Below are 11 crystals that contain tellurium with their formation energy, volume per atom and density, as calculated using SIESTA with PBE+D3(BJ).

| crystal | structure | formation energy (eV/atom) | volume per atom (Å³) | density (g/cm³) |
|---|---|---|---|---|
| Hg4Te3Se | P-43m | -0.1367 | 33.7 | 7.79 |
| BiSbTeSe2 | R3m | -0.2702 | 29.7 | 6.90 |
| BiSb3Te6 | Cm | -0.1560 | 32.7 | 6.81 |
| BaAgTeF | P4/nmm | -2.0950 | 24.5 | 6.65 |
| MgHg3Te2S2 | P3m1 | -0.4835 | 29.6 | 6.62 |
| ZnCdHgTe3 | P3m1 | -0.1926 | 33.5 | 6.30 |
| Mg2Hg2Te3Se | Pm | -0.5037 | 31.8 | 5.94 |
| Ga2In2TeSe3 | P3m1 | -0.4298 | 28.3 | 5.38 |
| In4Te2SeS | P3m1 | -0.4006 | 32.0 | 5.35 |
| Ga8TeSe6S | Cm | -0.5703 | 24.8 | 4.98 |
| MgZn3TeS3 | P3m1 | -0.8239 | 22.7 | 4.07 |

As a general tendency, a higher formation energy goes with a larger volume per atom in this table. Against the tendency, Ga2In2TeSe3 shows a higher formation energy than Mg2Hg2Te3Se (-0.4298 eV/atom vs. -0.5037 eV/atom), while its volume per atom is smaller (28.3 Å³ vs. 31.8 Å³). Of the crystals in the table, 4 contain mercury. Their mean volume per atom is 32.1 Å³, compared with 27.8 Å³ for the remainder. The largest volume per atom in the table belongs to Hg4Te3Se (33.7 Å³), the smallest to MgZn3TeS3 (22.7 Å³).